# Films with (110) faces: mean nearest-neighbour distance, maximum atomic spin moment and density of states near the Fermi level

The following table collects the mean nearest-neighbour distance, maximum atomic spin moment and density of states near the Fermi level for 6 films with (110) faces. Every entry comes from a calculation with PBE in GPAW 26.7.0.

| crystal | crystal structure | film | mean nearest-neighbour distance (Å) | max. spin moment of an atom (μB) | DOS within 0.2 eV of the Fermi level (states/eV per atom) |
|---|---|---|---|---|---|
| MnFe2Co(110) | P4mm | 8.0 Å | 2.418 | 3.02 | 1.23 |
| Fe3Ru2(110) | – | 10 Å, Ru at the surface | 2.450 | 2.45 | 1.22 |
| Fe(110) | bcc | 4.0 Å | 2.435 | 2.58 | 1.21 |
| MnZn(110) | CsCl type | 12.7 Å | 2.588 | 3.33 | 0.74 |
| MnZnPd2(110) | Pmmm | 6.7 Å | 2.635 | 3.95 | 0.42 |
| MnNiSb(110) | half-Heusler | 10.4 Å | 2.504 | 3.74 | 0.36 |

- Of all the crystals listed, MnFe2Co(110) has the highest density of states near the Fermi level, 1.23 states/eV per atom, while MnNiSb(110) has the lowest, 0.36 states/eV per atom.
- Now compare density of states near the Fermi level with mean nearest-neighbour distance. On the whole, the crystals with a higher density of states near the Fermi level are the ones whose mean nearest-neighbour distance is smaller.
- An exception appears with Fe3Ru2(110) and Fe(110). Although Fe3Ru2(110) has the higher density of states near the Fermi level (1.22 states/eV per atom against 1.21 states/eV per atom), its mean nearest-neighbour distance of 2.450 Å is larger than the 2.435 Å of Fe(110).
- Among the crystals, 3 contain iron. Their density of states near the Fermi level averages 1.22 states/eV per atom, and that of the other crystals averages 0.51 states/eV per atom.